The table lists the entropy at 298 K and longitudinal speed of sound of 11 crystals of space group P4/mmm. All values were calculated with PBEsol in VASP.

| crystal | entropy at 298 K (J/(K·mol of atoms)) | longitudinal speed of sound (km/s) |
|---|---|---|
| Cd3SnTe4 | 50 | 3.47 |
| RbKCl2 | 45 | 3.47 |
| Hg2Pd | 50 | 3.10 |
| Y2SbP | 35 | 5.05 |
| HfTiH4 | 11 | 4.92 |
| Cs2HF | 42 | 2.64 |
| CuPt | 37 | 4.45 |
| Na2IBr | 47 | 3.05 |
| YScSb2 | 38 | 4.47 |
| TaAu | 43 | 4.21 |
| Ti2PtW | 32 | 5.07 |

There is an inverse tendency between entropy at 298 K and longitudinal speed of sound. Crystals with a higher entropy at 298 K mostly show a lower longitudinal speed of sound. The trend does not hold for Cd3SnTe4 and Cs2HF. Cd3SnTe4 has a higher entropy at 298 K than Cs2HF (50 J/(K·mol of atoms) and 42 J/(K·mol of atoms)). Its longitudinal speed of sound of 3.47 km/s is still higher than the 2.64 km/s of Cs2HF.